**Calculated band gaps for crystals of space group Cmmm**

The table below lists the band gaps of 9 crystals of space group Cmmm, calculated with PBE0 in VASP. These calculations start from structures relaxed with PBEsol. The mean atomic mass is not a result of the calculations. It follows directly from the chemical formula.

\begin{tabular}{lrr}
\hline
crystal & band gap (eV) & mean atomic mass (u) \\
\hline
CaZnF4 & 8.15 & 30 \\
CaCdF4 & 7.40 & 38 \\
Li6IBrCl4 & 7.03 & 33 \\
CaHgF4 & 5.24 & 53 \\
MnNiF4 & 4.92 & 32 \\
Li2CoCl4 & 4.14 & 31 \\
Zr3PbO8 & 3.70 & 51 \\
TiSiO4 & 3.47 & 23 \\
Y2ScAlN4 & 2.16 & 38 \\
\hline
\end{tabular}

The band gap and the mean atomic mass show no clear relation in this table. At one end of the band gap range stands CaZnF4 with 8.15 eV. At the other end stands Y2ScAlN4 with 2.16 eV. Of the crystals in the table, 3 contain calcium. Their mean band gap is 6.93 eV, against 4.24 eV for the others.